## The calculated work function and density of states near the Fermi level of a set of films that contain nickel

Using RPBE in GPAW, we calculated the work function and density of states near the Fermi level of 11 films that contain nickel, and the results are collected in the table below. The crystal structures had already been relaxed with PBE before these calculations were made.

| crystal | crystal structure | film | work function (eV) | DOS within 0.2 eV of the Fermi level (states/eV per atom) |
|---|---|---|---|---|
| NiIrSi2(100) | Pmn2_1 | 7.0 Å | 4.746 | 0.51 |
| NiPtSi2(100) | Pmn2_1 | 7.0 Å | 4.704 | 0.44 |
| Fe2NiPt3(001) | P2/m | 19.8 Å | 4.953 | 1.00 |
| NiIr2(0001) | – | 13 Å, Ir at the surface | 5.380 | 1.48 |
| NiAuSn2(10-10) | P-3m1 | 10.8 Å | 4.205 | 0.60 |
| NiSi(001) | Pnma | 14.1 Å | 4.427 | 0.43 |
| NiPdIr(0001) | – | 13 Å, Pd at the surface | 4.883 | 1.45 |
| NiAs2(311) | fluorite | 8.8 Å | 4.421 | 0.52 |
| NiPdSiGe(100) | Pmn2_1 | 7.0 Å | 4.373 | 0.38 |
| NiRhIr(0001) | – | 13 Å, Rh at the surface | 4.987 | 1.47 |
| Ni2PtIrSi4(010) | – | 12 Å, Pt at the surface | 4.499 | 0.42 |

The density of states near the Fermi level and the work function move together for most of these crystals, a higher density of states near the Fermi level generally coming with a larger work function. The comparison of NiAuSn2(10-10) with Ni2PtIrSi4(010) goes against the trend. With 0.60 states/eV per atom to 0.42 states/eV per atom, NiAuSn2(10-10) has the higher density of states near the Fermi level, but with 4.205 eV to 4.499 eV, its work function is the smaller of the two. NiAs2(311) and NiPtSi2(100) break the pattern too: NiAs2(311) has the higher density of states near the Fermi level (0.52 states/eV per atom against 0.44 states/eV per atom), yet its work function, at 4.421 eV, is smaller than that of NiPtSi2(100) (4.704 eV). For density of states near the Fermi level, NiIr2(0001) sits at the upper end of the table with 1.48 states/eV per atom and NiPdSiGe(100) at the lower end with 0.38 states/eV per atom.